### Films that contain oxygen: computed minimum direct gap and electron affinity

The table below lists the minimum direct gap and electron affinity of 19 films that contain oxygen, calculated with AM05 in SIESTA. The crystal structures had been relaxed beforehand with PBEsol, a different method from the one used here.

```json
[
  {"crystal": "Ge2PNO(010)", "crystal structure": "Cc", "film": "12.4 Å", "minimum direct gap (eV)": 1.4, "electron affinity (eV)": 4.137},
  {"crystal": "BeO(10-10)", "crystal structure": "wurtzite", "film": "9.3 Å", "minimum direct gap (eV)": 6.3, "electron affinity (eV)": 1.241},
  {"crystal": "BaCaZr2O6(100)", "crystal structure": "Imm2", "film": "5.8 Å", "minimum direct gap (eV)": 4.0, "electron affinity (eV)": 0.636},
  {"crystal": "GeO2(110)", "crystal structure": "rutile", "film": "9.4 Å", "minimum direct gap (eV)": 1.2, "electron affinity (eV)": 6.234},
  {"crystal": "Lu2Si2O7(110)", "crystal structure": "C2/m", "film": "5.3 Å", "minimum direct gap (eV)": 3.7, "electron affinity (eV)": 2.569},
  {"crystal": "SiO2(100)", "crystal structure": "rutile", "film": "10.5 Å", "minimum direct gap (eV)": 4.5, "electron affinity (eV)": 4.021},
  {"crystal": "ZrO2(010)", "crystal structure": "Pnma", "film": "5.1 Å", "minimum direct gap (eV)": 3.7, "electron affinity (eV)": 2.012},
  {"crystal": "Zn2GeSn2O8(100)", "crystal structure": "C2/m", "film": "5.2 Å", "minimum direct gap (eV)": 2.5, "electron affinity (eV)": 4.619},
  {"crystal": "ZrGeO4(001)", "crystal structure": "–", "film": "10 Å, O at the surface", "minimum direct gap (eV)": 3.8, "electron affinity (eV)": 3.517},
  {"crystal": "Ga2O3(0001)", "crystal structure": "R-3c", "film": "4.5 Å", "minimum direct gap (eV)": 2.5, "electron affinity (eV)": 3.631},
  {"crystal": "TiO2(101)", "crystal structure": "P4_2/mnm", "film": "5.0 Å", "minimum direct gap (eV)": 2.5, "electron affinity (eV)": 4.263},
  {"crystal": "InHO2(100)", "crystal structure": "Pmn2_1", "film": "8.2 Å", "minimum direct gap (eV)": 1.5, "electron affinity (eV)": 4.600},
  {"crystal": "Al2O3(11-20)", "crystal structure": "R3m", "film": "4.5 Å", "minimum direct gap (eV)": 3.1, "electron affinity (eV)": 3.536},
  {"crystal": "CdSnO3(11-20)", "crystal structure": "R-3", "film": "5.5 Å", "minimum direct gap (eV)": 1.4, "electron affinity (eV)": 5.168},
  {"crystal": "In2O3(0001)", "crystal structure": "R-3c", "film": "9.7 Å", "minimum direct gap (eV)": 1.5, "electron affinity (eV)": 4.999},
  {"crystal": "ZrTiO4(001)", "crystal structure": "C2/m", "film": "19.4 Å", "minimum direct gap (eV)": 2.9, "electron affinity (eV)": 4.991},
  {"crystal": "YTaO4(010)", "crystal structure": "P2/c", "film": "5.4 Å", "minimum direct gap (eV)": 4.6, "electron affinity (eV)": 2.807},
  {"crystal": "TaAlO4(010)", "crystal structure": "Pbcn", "film": "5.6 Å", "minimum direct gap (eV)": 4.4, "electron affinity (eV)": 3.003},
  {"crystal": "NbCuO3(11-20)", "crystal structure": "R-3c", "film": "7.7 Å", "minimum direct gap (eV)": 1.0, "electron affinity (eV)": 4.464}
]
```

The smallest electron affinity is obtained for BaCaZr2O6(100) (0.636 eV) and the largest electron affinity for GeO2(110) (6.234 eV). Where a crystal has a larger minimum direct gap than another, its electron affinity is in most cases smaller.

Exceptions exist, such as ZrTiO4(001) compared with Ge2PNO(010). The minimum direct gap of ZrTiO4(001) (2.9 eV) is larger than that of Ge2PNO(010) (1.4 eV), but its electron affinity (4.991 eV) is larger than 4.137 eV. This is also observed for SiO2(100) and Lu2Si2O7(110). Here, SiO2(100) is found to have the larger minimum direct gap of the two (4.5 eV, against 3.7 eV for Lu2Si2O7(110)), but an electron affinity of 4.021 eV, which is larger than the 2.569 eV of Lu2Si2O7(110).